# Calculated longitudinal speed of sound, Young's modulus and Debye temperature of crystals that contain indium

Calculated longitudinal speed of sound, Young's modulus and Debye temperature for 18 crystals that contain indium. Method: PET-OMAD-S. Code: UPET.

| crystal | structure | longitudinal speed of sound (km/s) | Young's modulus (GPa) | elastic Debye temperature (K) |
|---|---|---|---|---|
| Cs2InAgBr3Cl3 | Cmcm | 3.0 | 30.22 | 169.8 |
| LuIn3 | Cu3Au type | 3.1 | 53.28 | 170.7 |
| InPt4Sb | C2/m | 3.7 | 90.56 | 186.7 |
| Al2Ga3InN6 | Cm | 7.4 | 238.16 | 603.8 |
| KIn6Cu4 | P-6m2 | 3.5 | 64.50 | 224.2 |
| Al2In4PN5 | Cm | 6.0 | 142.35 | 417.6 |
| Al3InN4 | I4/mmm | 8.9 | 379.03 | 825.6 |
| Sc2Al2InN5 | C2/m | 8.6 | 343.72 | 775.9 |
| HfInAu | half-Heusler | 4.0 | 147.07 | 253.4 |
| Na3Sc2InS6 | C2/m | 5.4 | 78.40 | 380.7 |
| In3SbAsP | Cm | 3.9 | 62.72 | 227.7 |
| Al5InSb5As | Cm | 4.4 | 67.25 | 261.9 |
| YScIn2N4 | Pm | 6.6 | 241.16 | 528.2 |
| LiZn2InSe4 | I-42m | 3.9 | 52.87 | 233.6 |
| ScInN2 | Pna2_1 | 6.1 | 115.47 | 387.6 |
| ScAlIn2N4 | P2/m | 7.2 | 274.60 | 597.3 |
| ZnIn | C2/m | 3.1 | 38.93 | 170.6 |
| AlGaIn2As4 | P3m1 | 4.4 | 74.63 | 268.9 |

Longitudinal speed of sound runs from 3.0 km/s for Cs2InAgBr3Cl3 up to 8.9 km/s for Al3InN4. Crystals with a higher longitudinal speed of sound mostly have a higher Debye temperature too. Not without exceptions. One case that does not fit: InPt4Sb against KIn6Cu4. The longitudinal speed of sound of InPt4Sb is higher (3.7 km/s against 3.5 km/s). Its Debye temperature is lower (186.7 K against 224.2 K). Mean longitudinal speed of sound for the 7 crystals that contain nitrogen: 7.3 km/s. For the rest: 3.9 km/s.